Table of maximum gap near the Fermi level and distance to the site's neighbours for antimony-doped crystals

The maximum gap near the Fermi level and distance to the site's neighbours given here for 8 antimony-doped crystals are calculated values, obtained with PBE in GPAW.

```
crystal  crystal structure                             defect  max. gap near the Fermi level (eV)  mean distance to neighbours (Å)
SiGeO4             P-42_1m         Sb-doped, cell of 24 atoms                               1.279                           2.0321
Si5GeN8               R-3m         Sb-doped, cell of 28 atoms                               1.891                           2.0708
SiC               wurtzite         Sb-doped, cell of 36 atoms                               2.322                           2.1009
Si4SnC5              I-4m2         Sb-doped, cell of 50 atoms                               1.151                           2.1048
SiGe                  C2/c         Sb-doped, cell of 32 atoms                               0.457                           2.6300
WSe2                     –  Sb-doped, sheet, cell of 36 atoms                               1.359                           2.7851
PbSe             rock salt         Sb-doped, cell of 32 atoms                               0.311                           2.9962
Pb2SeS                R-3m         Sb-doped, cell of 28 atoms                               0.323                           3.1039
```

- Crystals with a larger distance to the site's neighbours tend to have a smaller maximum gap near the Fermi level.
- The tendency is not followed by Sb-doped SiC and Sb-doped SiGeO4. Although the distance to the site's neighbours of Sb-doped SiC is larger (2.1009 Å against 2.0321 Å), its maximum gap near the Fermi level is larger than that of Sb-doped SiGeO4 (2.322 eV against 1.279 eV).
- A similar exception is presented by Sb-doped WSe2 in comparison with Sb-doped Si4SnC5. Although a larger distance to the site's neighbours is computed for Sb-doped WSe2 (2.7851 Å, against 2.1048 Å for Sb-doped Si4SnC5), a maximum gap near the Fermi level of 1.359 eV is obtained, which is larger than the value of 1.151 eV for Sb-doped Si4SnC5.
- Among the crystals listed, Sb-doped SiC has the largest maximum gap near the Fermi level, at 2.322 eV, and Sb-doped PbSe the smallest, at 0.311 eV.